Calculated net spin moment per atom and formation energy of crystals of space group P-6m2 that contain oxygen

For 10 crystals of space group P-6m2 that contain oxygen, we calculated the net spin moment per atom and formation energy using PBEsol as implemented in Quantum ESPRESSO 7.5, and the results are collected here. Calculations of this kind do not show whether all of these crystals can be made, and some of them exist only on paper.

```
crystal    net moment per atom (μB)  formation energy (eV/atom)
Sc2MnSO3                        0.7                       −2.39
BaSrMn2O6                       0.6                       −2.33
Sc2FeSO3                        0.5                       −2.30
MnAlIn2O6                       0.4                       −2.02
Mg2ZnCuO4                       0.1                       −1.82
Ti2Se2O                         0.2                       −1.69
MnZnO2                          1.2                       −1.29
Ti2Te2O                         0.2                       −1.28
ZnFeO2                          1.0                       −1.08
MnCoAg2O4                       0.3                       −1.00
```

At the two ends of the net spin moment per atom range sit MnZnO2, with 1.2 μB, and Mg2ZnCuO4, with 0.1 μB. In this table, the formation energy and the net spin moment per atom show no clear relation. The 3 crystals that contain zinc have a mean net spin moment per atom of 0.8 μB, compared with 0.4 μB for the rest.